The following data cover 7 crystals that contain molybdenum. Their mean nearest-neighbour distance and formation energy were calculated with RPBE, using VASP 6.6.1. The mean atomic mass requires no calculation, being determined by the formula.

```
crystal  structure  mean atomic mass (u)  mean nearest-neighbour distance (Å)  formation energy (eV/atom)
W7Mo          C2/m                 172.9                               2.7542                     −0.0010
Al2Mo       I4/mmm                  50.0                               2.7072                     −0.0974
W3MoC4        Amm2                  86.9                               2.2086                     −0.1947
TiMoC          R3m                  51.9                               2.1150                     −0.4385
TiMoN          R3m                  52.6                               2.1012                     −0.6504
FeMoB2      Pmc2_1                  43.4                               2.0121                     −0.3695
MoTeO6        P4cc                  39.9                               1.8699                     −1.1753
```

There is a general tendency for a larger mean nearest-neighbour distance to be accompanied by a higher formation energy. Compare TiMoC with FeMoB2: the mean nearest-neighbour distance is 2.1150 Å for TiMoC and 2.0121 Å for FeMoB2, so larger for TiMoC, whereas the formation energy of TiMoC, −0.4385 eV/atom, is lower than that of FeMoB2, −0.3695 eV/atom. At −0.0010 eV/atom, the formation energy of W7Mo is the highest in the table. The formation energy of MoTeO6, at −1.1753 eV/atom, is the lowest.